## Crystals that contain carbon: elastic constant C33 and longitudinal speed of sound

Calculations with PET-MAD-S 1.6, performed in UPET, provide the elastic constant C33 and longitudinal speed of sound of 11 crystals that contain carbon, which are shown in the table.

```
crystal,structure,C33 (GPa),longitudinal speed of sound (km/s)
Hf8C5,R-3m,296.10,4.9
Ta4MoC5,R-3m,383.53,5.8
TiRuWC,P-6m2,470.76,5.9
Ti4InSbC2,P-6m2,264.40,6.2
VW3CN3,P3m1,681.43,6.2
MoSiC2,R3m,429.67,8.2
ZrVCN,P4/mmm,669.56,8.5
Si7C,I-42m,178.03,9.0
NbSi3C4,P3m1,462.81,9.6
Si4SnC5,I-4m2,332.67,9.7
TiSi2C3,P3m1,399.15,10.0
```

In this set, VW3CN3 stands at the top in elastic constant C33, with 681.43 GPa, and Si7C at the bottom, with 178.03 GPa. In this table, the elastic constant C33 and the longitudinal speed of sound show no clear relation to each other. A similar elastic constant C33 does not guarantee a similar longitudinal speed of sound. For VW3CN3 the two values are 681.43 GPa and 6.2 km/s, and for ZrVCN they are 669.56 GPa and 8.5 km/s.